### Table: formation energies of crystals that contain gold

The table lists the formation energies of 11 crystals that contain gold, calculated with PBEsol in VASP 6.6.1. Unlike the other columns, the mean atomic mass follows from the formula alone.

```
crystal,structure,mean atomic mass (u),formation energy (eV/atom)
ScAu4,I4/m,167,-0.585
TiInAu2,Heusler,139,-0.335
Cd4AuRh,I422,125,-0.121
In3AuSn,Cm,132,-0.067
Au2GeS3,Imm2,94,-0.046
In4Ni7Au,P-6m2,89,-0.006
Ni4AgAuSn2,R3m,97,0.025
In3CuAu2,P3m1,134,0.030
Ag5Au4Sb3,P3m1,141,0.047
AgAu2Sb,P-6m2,156,0.057
Ag6Au5Sn3,P3m1,142,0.070
```

The formation energy ranges from −0.585 eV/atom for ScAu4 to 0.070 eV/atom for Ag6Au5Sn3. Sorting by formation energy does not produce any recognizable order in the mean atomic mass. Crystals that contain silver, 4 in total, average 0.050 eV/atom in formation energy, compared with −0.161 eV/atom for the remaining ones.